Below are the effective hole mass and band gap for 6 crystals that contain oxygen. I obtained every value from WC calculations run in Elk. Before these calculations, the structures had been relaxed with r2SCAN. Measured band gaps are usually larger than those calculated with WC.

```
crystal         structure  hole mass (mₑ)  band gap (eV)
AlInO3                R-3             2.1          2.589
Sr3PbO4             Pm-3m             0.2          1.521
ZrO2             fluorite             0.7          3.299
TiSnO3   cubic perovskite             0.3          1.022
PbTiO3   cubic perovskite             0.4          1.580
HfO2             fluorite             0.7          3.699
```

AlInO3 comes out with the largest effective hole mass in the table, 2.1 mₑ, while the smallest effective hole mass, 0.2 mₑ, belongs to Sr3PbO4. As far as I can see, the effective hole mass tends to follow the band gap: where the band gap is larger, the effective hole mass is usually larger too. The trend does not hold for HfO2 and AlInO3. Although the band gap of HfO2 is larger (3.699 eV compared with 2.589 eV), its effective hole mass of 0.7 mₑ is smaller than the 2.1 mₑ of AlInO3.